The table below gives net spin moment per atom, band gap and surface energy for 12 films with (100) faces that contain oxygen, all calculated with PBEsol using the unnamed plane-wave code.

| crystal | crystal structure | film | net moment per atom (μB) | band gap (eV) | surface energy (J/m²) |
|---|---|---|---|---|---|
| K4IrO4(100) | I4/m | 7.8 Å | 0.3 | 0.2 | 0.53 |
| CaRuO3(100) | Pnma | 5.5 Å | 0.0 | 0.0 | 1.29 |
| Li2VAlO4(100) | Pmmn | 6.0 Å | 0.2 | 0.2 | 0.73 |
| VO2(100) | Pnma | 4.6 Å | 0.3 | 0.0 | 0.53 |
| TiCrO4(100) | Pmn2_1 | 5.8 Å | 0.3 | 0.2 | 1.06 |
| HfVO4(100) | P2_1 | 14.4 Å | 0.2 | 0.0 | 1.23 |
| Sr2FeClO3(100) | P4/nmm | 7.7 Å | 0.6 | 0.0 | 0.76 |
| SmClO(100) | P4/nmm | 3.9 Å | 1.7 | 0.0 | 0.42 |
| V2CuO6(100) | P-1 | 3.5 Å | 0.1 | 0.5 | 0.29 |
| LuCrO3(100) | Pnma | 8.2 Å | 0.6 | 0.4 | 1.69 |
| Sr2CoCu2S2O2(100) | I4/mmm | 3.8 Å | 0.3 | 0.0 | 0.80 |
| Nd2CuO4(100) | I4/mmm | 5.8 Å | 0.8 | 0.0 | 1.20 |

Surface energy ranges from 0.29 J/m² for V2CuO6(100) up to 1.69 J/m² for LuCrO3(100). I looked for a link between surface energy and band gap here and did not find a clear one.